## Outward shift of the neighbours and gap between filled and empty levels of point defects in crystals that contain germanium

Here we give the outward shift of the neighbours and gap between filled and empty levels of 9 point defects in crystals that contain germanium. The values come from r2SCAN calculations in the unnamed plane-wave code.

| crystal | crystal structure | defect | mean outward shift of neighbours (Å) | gap between filled and empty levels (eV) |
|---|---|---|---|---|
| CuAgHgGeTe4 | I-4 | Te-on-Ge antisite, cell of 32 atoms | 0.30 | 0.000 |
| GeSnO4 | Cmmm | Sn-on-Ge antisite, cell of 24 atoms | 0.11 | 2.193 |
| Si3GeO8 | Cmmm | Ge-on-Si antisite (site 1 of 2), cell of 48 atoms | 0.07 | 4.831 |
| SiGe | Cm | Ge-on-Si antisite (site 6 of 6), cell of 48 atoms | 0.04 | 0.764 |
| HfNiGe | half-Heusler | Ni vacancy, cell of 23 atoms | -0.06 | 0.235 |
| Al2Ga2GeO8 | C2/m | O vacancy (next to 1 Al and 2 Ga), cell of 38 atoms | -0.08 | 3.945 |
| Si3Ge4Sn | P-4m2 | Si vacancy (site 2 of 2), cell of 31 atoms | -0.13 | 0.000 |
| Si5GeN8 | Pm | N vacancy (site 5 of 8), cell of 27 atoms | -0.13 | 0.000 |
| TiGeO4 | Cmmm | O vacancy (next to 1 Ge and 2 Ti), cell of 23 atoms | -0.15 | 1.466 |

Group the crystals that contain oxygen. There are 4 of them, with a mean gap between filled and empty levels of 3.109 eV. The others average 0.200 eV. The gap between filled and empty levels does not follow the outward shift of the neighbours in any clear way here.